**Calculated maximum zone-centre phonon frequency without LO shift, minimum optical phonon frequency and lattice parameter a for crystals with the Heusler structure that contain silver**

This entry holds the maximum zone-centre phonon frequency without LO shift, minimum optical phonon frequency and lattice parameter a of 13 crystals with the Heusler structure that contain silver, as calculated with MACE-MPA-0 in MACE. Unlike the other columns, the mean atomic mass is taken from the formula rather than calculated.

```
crystal,"max. phonon at Γ, no LO shift (cm⁻¹)",mean atomic mass (u),min. optical phonon at Γ (cm⁻¹),a (Å)
Ni2AgGe,190.67,74,139,5.9799
TiNi2Ag,200.42,68,145,6.0362
Ni2AgSn,165.87,86,130,6.1777
Zn2AgAu,134.89,109,85,6.3585
LiAg2Ge,312.35,74,89,6.4166
NiAg2Sn,155.97,98,75,6.5079
AgPd2Sn,137.06,110,102,6.5126
Mg2AgAu,227.24,88,72,6.6165
LiInAg2,269.04,84,83,6.6384
MnAg2Sn,131.90,97,95,6.6954
LiAg2Sb,239.15,86,75,6.7383
Cd2AgAu,117.03,132,74,6.7631
Ba2AgSb,90.48,126,58,8.4330
```

Of all entries, TiNi2Ag shows the highest minimum optical phonon frequency (145 cm⁻¹) and Ba2AgSb the lowest (58 cm⁻¹). Broadly, a higher minimum optical phonon frequency comes with a smaller lattice parameter a in this table, although the pattern is not strict.

Compare MnAg2Sn and NiAg2Sn: minimum optical phonon frequency 95 cm⁻¹ and 75 cm⁻¹, lattice parameter a 6.6954 Å and 6.5079 Å. Here the crystal with the higher minimum optical phonon frequency has the larger lattice parameter a, against the trend. Averaged over the 4 crystals that contain nickel, the minimum optical phonon frequency is 122 cm⁻¹. For the rest it is 81 cm⁻¹.